## Calculated outward shift of the neighbours, defect formation energy and maximum shift of a host atom for aluminium vacancies in crystals that contain nitrogen

What follows is a table of outward shift of the neighbours, defect formation energy and maximum shift of a host atom for 7 aluminium vacancies in crystals that contain nitrogen, all of it calculated with SevenNet-l3i5+D3(BJ) in SevenNet.

```
crystal,crystal structure,defect,mean outward shift of neighbours (Å),defect formation energy (eV),max. shift of a host atom (Å)
InAlN2,P3m1,"Al vacancy, cell of 35 atoms",0.3,8.91,0.386
Ga3AlN4,P3m1,"Al vacancy, cell of 31 atoms",0.2,9.22,0.266
Al2InN3,Cm,"Al vacancy (site 2 of 4), cell of 35 atoms",0.2,9.65,0.330
AlN,wurtzite,"Al vacancy, cell of 35 atoms",0.2,10.17,0.220
Al5GaN6,Cm,"Al vacancy (site 5 of 5), cell of 35 atoms",0.2,9.93,0.216
Al2GaN3,Cm,"Al vacancy (site 4 of 4), cell of 35 atoms",0.2,9.82,0.242
Sc2Al2InN5,R3m,"Al vacancy (site 1 of 2), cell of 39 atoms",0.1,6.96,0.168
```

Crystals with a larger outward shift of the neighbours mostly turn out to have a larger maximum shift of a host atom as well. The maximum shifts of a host atom range from 0.168 Å for the Al vacancy in Sc2Al2InN5 up to 0.386 Å for the Al vacancy in InAlN2.